Each of the 9 point defects in crystals that contain tellurium in the table was calculated with PBEsol using the unnamed code, and the columns give their gap between filled and empty levels and defect formation energy.

```json
[
  {"crystal": "Ge2BiSb3Te8", "crystal structure": "P1", "defect": "Te vacancy (site 1 of 8), cell of 27 atoms", "gap between filled and empty levels (eV)": 0.00, "defect formation energy (eV)": 0.7},
  {"crystal": "Al2TeC", "crystal structure": "R3m", "defect": "H interstitial, cell of 65 atoms", "gap between filled and empty levels (eV)": 0.00, "defect formation energy (eV)": -0.3},
  {"crystal": "ZnCd2TeSe2", "crystal structure": "Cm", "defect": "Cd vacancy (site 4 of 4), cell of 35 atoms", "gap between filled and empty levels (eV)": 0.00, "defect formation energy (eV)": 2.7},
  {"crystal": "Sn3Te2Se", "crystal structure": "P-3m1", "defect": "Te interstitial, cell of 25 atoms", "gap between filled and empty levels (eV)": 0.00, "defect formation energy (eV)": 2.7},
  {"crystal": "Cd6TeSe5", "crystal structure": "P3m1", "defect": "Se vacancy (site 2 of 5), cell of 35 atoms", "gap between filled and empty levels (eV)": 0.08, "defect formation energy (eV)": 2.7},
  {"crystal": "WTe2", "crystal structure": "–", "defect": "Te-on-W antisite, sheet, cell of 36 atoms", "gap between filled and empty levels (eV)": 0.08, "defect formation energy (eV)": 3.5},
  {"crystal": "SnSb2Te4", "crystal structure": "–", "defect": "Te vacancy (6-fold site), sheet, cell of 27 atoms", "gap between filled and empty levels (eV)": 0.10, "defect formation energy (eV)": 1.9},
  {"crystal": "Bi3SbTe6", "crystal structure": "–", "defect": "Te vacancy (site 5 of 6), sheet, cell of 19 atoms", "gap between filled and empty levels (eV)": 0.42, "defect formation energy (eV)": 1.3},
  {"crystal": "Zn6TeSeS4", "crystal structure": "P3m1", "defect": "S interstitial, cell of 37 atoms", "gap between filled and empty levels (eV)": 0.74, "defect formation energy (eV)": 1.6}
]
```

The defect formation energy ranges from -0.3 eV for the H interstitial in Al2TeC to 3.5 eV for the Te-on-W antisite in WTe2. For these crystals, the defect formation energy and the gap between filled and empty levels appear to be unrelated. Averaged over the 4 crystals that contain selenium, the defect formation energy is 2.4 eV. For the remaining crystals the mean is 1.4 eV.